## A comparison of minimum direct gap and density among crystals of three elements

The table below lists the minimum direct gap and density of 7 crystals of three elements, all calculated with r2SCAN in the unnamed code.

```
crystal  structure  minimum direct gap (eV)  density (g/cm³)
NaMgF3        Cmcm                      7.9             3.18
LiAsF6         R-3                      6.8             3.05
SrMgO2        Cmcm                      4.4             4.29
MgGeN2      Pna2_1                      3.3             4.42
ZnSnO3         R3c                      2.0             6.86
CaAg2O2   I4_1/amd                      1.7             6.23
Zn3CdO4      P-4m2                      0.7             6.05
```

Of the crystals listed, NaMgF3 has the largest minimum direct gap (7.9 eV), while the smallest minimum direct gap belongs to Zn3CdO4 (0.7 eV). The density and the minimum direct gap broadly move in opposite directions. Where the density is higher, the minimum direct gap is usually smaller. The trend does not hold for every pair. For ZnSnO3 the density is 6.86 g/cm³, higher than the 6.05 g/cm³ of Zn3CdO4, but the minimum direct gap of ZnSnO3 is 2.0 eV, which is larger than the 0.7 eV found for Zn3CdO4. Averaged over the 4 crystals that contain oxygen, the minimum direct gap is 2.2 eV, compared with 6.0 eV for the others.